### The formation energy, band gap, density and volume per atom of crystals that contain sulfur

The table lists the formation energy, band gap, density and volume per atom of 9 crystals that contain sulfur, all calculated with WC in SIESTA 5.4.2.

| crystal | structure | formation energy (eV/atom) | band gap (eV) | density (g/cm³) | volume per atom (Å³) |
|---|---|---|---|---|---|
| MnCu2SnS4 | I-42m | -0.4139 | 0.00 | 4.45 | 20.03 |
| Co3Ge2S2 | R-3m | -0.3510 | 0.00 | 6.83 | 13.42 |
| Be3Cd3Se5S | P3m1 | -0.5652 | 0.94 | 5.08 | 21.55 |
| ScGa2InS6 | R3 | -0.9595 | 1.15 | 4.10 | 19.93 |
| CdZnS2 | R3m | -0.7128 | 1.41 | 4.53 | 22.19 |
| Mg3CdS4 | Cm | -1.2533 | 2.59 | 2.75 | 23.64 |
| Mg5Se4S | I-4m2 | -1.3061 | 2.61 | 2.99 | 26.10 |
| Mg8Se3S5 | P3m1 | -1.4066 | 2.62 | 2.52 | 24.41 |
| CaSO4 | F-43m | -2.0375 | 5.56 | 1.48 | 25.39 |

Crystals with a higher density tend to have a higher formation energy as well. One exception involves Be3Cd3Se5S and MnCu2SnS4. Although Be3Cd3Se5S has the higher density, with 5.08 g/cm³ against 4.45 g/cm³, its formation energy of -0.5652 eV/atom is lower than that of MnCu2SnS4, -0.4139 eV/atom. Of all entries, Co3Ge2S2 shows the highest density (6.83 g/cm³), while CaSO4 shows the lowest (1.48 g/cm³). The 3 crystals that contain magnesium have a mean density of 2.75 g/cm³, the others one of 4.41 g/cm³.